## Change in volume per atom and distance to the site's neighbours of point defects in crystals that contain silicon

Calculations with MACE-MPA-0 in MACE were carried out for 14 point defects in crystals that contain silicon. The table lists the resulting change in volume per atom and distance to the site's neighbours.

```
crystal     crystal structure                                                             defect  change in volume (%)  mean distance to neighbours (Å)
Si2GeO6                    C2                                                           12.5% Al                  2.81                            1.755
SiGe5                  P6_3mc                                          P-doped, cell of 36 atoms                 -0.37                            2.437
MoSiC2                   P3m1                                         Cr-doped, cell of 32 atoms                 -1.27                            1.875
Ti3Si3N8                  P-6                                         Sb-doped, cell of 28 atoms                  1.68                            1.987
Ta2Si                    Ibam  As-doped, −1% biaxial strain in the (100) plane, cell of 24 atoms                  0.26                            2.629
Co2Si                    Pnma                                         Al-doped, cell of 24 atoms                  1.06                            2.454
YTiSi                  P4/nmm                                                           12.5% Al                  1.22                            2.906
TiPd2MoSi4             P4/mmm                                         Cd-doped, cell of 32 atoms                  2.32                            2.904
CoSi2                fluorite                                         Na-doped, cell of 24 atoms                  2.49                            2.471
SiC                  wurtzite                                                           2.78% Au                  0.96                            2.109
AlCuSi2N4                 I-4                                         In-doped, cell of 32 atoms                  2.75                            2.119
TiNbSiGe                   Cm                                         Ta-doped, cell of 32 atoms                  0.23                            2.894
TiSiO4                  P-6m2                                         Al-doped, cell of 36 atoms                  1.94                            1.754
Ni2SiGe                Pmc2_1                                                             25% Co                  0.31                            2.547
```

The distance to the site's neighbours did not follow the change in volume per atom in any evident way. The upper end of the distance to the site's neighbours range was 2.906 Å, for YTiSi with 12.5% Al. The lower end was 1.754 Å, for Al-doped TiSiO4.